### Films that contain titanium: work function and density of states near the Fermi level

Below are the work function and density of states near the Fermi level of 8 films that contain titanium. None of these numbers are measured. They come from PBEsol+U calculations done in VASP. The atomic positions and cell shapes were taken from a prior PBEsol relaxation.

```
crystal,crystal structure,film,work function (eV),DOS within 0.2 eV of the Fermi level (states/eV per atom)
TiNbO4(100),–,"10 Å, O at the surface",4.806,0.31
Ti3Nb3Se2O10(100),–,"10 Å, Se at the surface",5.099,0.32
Ti3Nb3S2O10(100),–,"10 Å, S at the surface",5.292,0.34
Ti2CO(11-20),R-3m,9.0 Å,3.270,0.34
TiIrO4(100),Cmmm,12.8 Å,5.910,0.48
TiRuO4(100),Cmmm,9.7 Å,5.822,0.52
TiIr2WO8(010),Immm,9.7 Å,5.507,0.68
TiO(11-20),WC type,7.0 Å,4.000,0.76
```

In this table there is no clear relation between the work function and the density of states near the Fermi level. The 3 crystals that contain niobium have a mean density of states near the Fermi level of 0.32 states/eV per atom, while the rest average 0.56 states/eV per atom. TiO(11-20) has the highest density of states near the Fermi level, at 0.76 states/eV per atom, while TiNbO4(100) has the lowest, at 0.31 states/eV per atom.